Computed ionisation energy and electron affinity of films with (11-20) faces

For 15 films with (11-20) faces we calculated the ionisation energy and electron affinity with PBEsol in VASP 6.6.1, and the results are gathered in the table below. Structure relaxation was done separately with PBE before the calculations shown here.

<table>
<tr><th>crystal</th><th>crystal structure</th><th>film</th><th>ionisation energy (eV)</th><th>electron affinity (eV)</th></tr>
<tr><td>SiGe(11-20)</td><td>P-3m1</td><td>5.9 Å, H-capped</td><td>5.05</td><td>3.19</td></tr>
<tr><td>Si2GeSnC2(11-20)</td><td>P3m1</td><td>5.3 Å</td><td>4.57</td><td>4.49</td></tr>
<tr><td>B2PN(11-20)</td><td>R3m</td><td>5.8 Å</td><td>5.39</td><td>4.26</td></tr>
<tr><td>ZnSnAsP(11-20)</td><td>R3m</td><td>4.1 Å</td><td>5.35</td><td>4.24</td></tr>
<tr><td>Al2InN3(11-20)</td><td>–</td><td>10 Å, In at the surface</td><td>5.28</td><td>4.18</td></tr>
<tr><td>Hg2SeS(11-20)</td><td>P3m1</td><td>8.7 Å</td><td>5.66</td><td>4.80</td></tr>
<tr><td>CaAl2SiPb(11-20)</td><td>P3m1</td><td>6.5 Å</td><td>3.98</td><td>3.94</td></tr>
<tr><td>ScAuGe(11-20)</td><td>P6_3mc</td><td>8.7 Å</td><td>4.20</td><td>4.12</td></tr>
<tr><td>ZnTe(11-20)</td><td>wurtzite</td><td>10.9 Å</td><td>5.34</td><td>3.55</td></tr>
<tr><td>Li4CuAgSb2(11-20)</td><td>R3m</td><td>11.5 Å</td><td>3.63</td><td>3.51</td></tr>
<tr><td>LiNbS2(11-20)</td><td>P6_3/mmc</td><td>8.4 Å</td><td>4.17</td><td>4.08</td></tr>
<tr><td>LiGaSe2(11-20)</td><td>–</td><td>8 Å, Se at the surface</td><td>5.77</td><td>4.48</td></tr>
<tr><td>Si2GeC(11-20)</td><td>P3m1</td><td>3.5 Å</td><td>4.53</td><td>4.52</td></tr>
<tr><td>CdHgSeS(11-20)</td><td>–</td><td>9 Å, S at the surface</td><td>5.77</td><td>4.67</td></tr>
<tr><td>Al2AsP(11-20)</td><td>P3m1</td><td>5.9 Å</td><td>5.58</td><td>4.53</td></tr>
</table>

The largest electron affinity in the table belongs to Hg2SeS(11-20) (4.80 eV), and the smallest to SiGe(11-20) (3.19 eV). Crystals with a larger electron affinity mostly have a higher ionisation energy as well, although the trend is not strict.

The tendency does not hold for LiNbS2(11-20) and SiGe(11-20). Although the electron affinity of LiNbS2(11-20) is larger (4.08 eV against 3.19 eV), its ionisation energy is lower than that of SiGe(11-20) (4.17 eV against 5.05 eV). Although the electron affinity of Al2InN3(11-20) (4.18 eV) is almost equal to that of ScAuGe(11-20) (4.12 eV), the two crystals differ markedly in ionisation energy: 5.28 eV against 4.20 eV.